For 13 point defects in crystals that contain oxygen, the distance to the site's neighbours and change in volume per atom listed here come from calculations with PET-OMat-S, carried out in UPET 0.3.1.

```
crystal,crystal structure,defect,mean distance to neighbours (Å),change in volume (%)
W3MoO12,Cm,8.33% N,1.86,0.67
AlGaO3,R-3,25% Zn,2.07,2.82
CsLiMoO4,F-43m,"Pb-doped, cell of 28 atoms",2.36,14.91
ThHf2O6,P-31m,5.56% N,2.25,0.64
ZnWO4,P2/c,"Al-doped, cell of 24 atoms",1.97,-3.38
MgZnCd2O4,P3m1,"Cu-doped, cell of 32 atoms",2.00,-2.36
ZnO,R3m,6.25% N,1.95,0.02
Si2N2O,Cmc2_1,16.7% P,2.19,1.56
Zn2Ni3O8,P6_3mc,"N-doped, cell of 26 atoms",1.88,0.00
HfO2,P4_2/nmc,25% W,2.14,-2.13
SiGeO4,P2_1,"Ga-doped, cell of 24 atoms",1.84,2.81
SrTiO3,I4/mcm,"Ir-doped, cell of 40 atoms",2.77,-1.14
SnO2,I4_1/amd,"F-doped, cell of 30 atoms",2.27,1.48
```

In this set of crystals, the change in volume per atom does not appear to depend in any clear way on the distance to the site's neighbours.